**Density and volume per atom for a set of crystals of space group Cc**

UPET was used to compute the density and volume per atom of 7 crystals of space group Cc with PET-OMAD-S+D3(BJ). The table collects the results. No calculation went into the mean atomic mass. The formula determines it.

```
crystal,mean atomic mass (u),density (g/cm³),volume per atom (Å³)
TaNb3P4,72.9,8.07,15.014
BaSeS,82.8,4.78,28.780
Zn3AlGaN4,38.8,4.65,13.839
Mg2CdSe3,66.3,4.25,25.910
AsNO,35.0,3.95,14.708
ZnP2O6,24.8,3.20,12.894
PNO,20.3,2.75,12.271
```

Sort the crystals by mean atomic mass, and the volume per atom mostly climbs along with it. The tendency does not hold for TaNb3P4 and Mg2CdSe3. With 72.9 u against 66.3 u, TaNb3P4 has the higher mean atomic mass, but with 15.014 Å³ against 25.910 Å³, its volume per atom is smaller. BaSeS has the largest volume per atom in the table, at 28.780 Å³. PNO has the smallest, at 12.271 Å³.